Maximum shift of a host atom and outward shift of the neighbours of point defects in crystals that contain cadmium

Listed are 12 point defects in crystals that contain cadmium with their maximum shift of a host atom and outward shift of the neighbours, as calculated with PBE in the unnamed code.

```
crystal,crystal structure,defect,max. shift of a host atom (Å),mean outward shift of neighbours (Å)
CdPbTe2,–,"Pb vacancy, sheet, cell of 35 atoms",0.483,-0.23
Zn4Cd4Te7S,Cm,"Cd vacancy (site 3 of 4), cell of 31 atoms",0.707,-0.20
MgCd4O5,Immm,"Mg-on-Cd antisite (site 2 of 2), cell of 30 atoms",0.154,-0.14
Zn2In2CdO6,R3m,"In-on-Cd antisite, cell of 44 atoms",0.242,-0.10
Ti2CdPb,I4/mmm,"Ti-on-Cd antisite, cell of 32 atoms",0.103,-0.06
Cd3Te2Se,P3m1,"Se vacancy, cell of 23 atoms",0.804,-0.03
CdPb5Te6,C2/m,"Te-on-Pb antisite (site 2 of 3), cell of 24 atoms",0.696,0.02
HgCdSe2,R3m,"Se-on-Hg antisite, cell of 28 atoms",0.138,0.03
ZnCdSeS,P3m1,"S vacancy, cell of 35 atoms",0.939,0.04
Be3CdHgSe5,Imm2,"Se-on-Hg antisite, cell of 50 atoms",0.335,0.06
ZnCd3Te2Se2,P3m1,"Cd-on-Se antisite (next to 1 Cd and 3 Zn), cell of 32 atoms",0.337,0.19
Cd2AgCCl,P4mm,"Cd vacancy, cell of 29 atoms",0.758,0.31
```

No consistent connection between maximum shift of a host atom and outward shift of the neighbours appears in the table. The maximum shift of a host atom of the Cd vacancy in Zn4Cd4Te7S (0.707 Å) is close to that of the Te-on-Pb antisite in CdPb5Te6 (0.696 Å), while the outward shift of the neighbours is -0.20 Å and 0.02 Å respectively.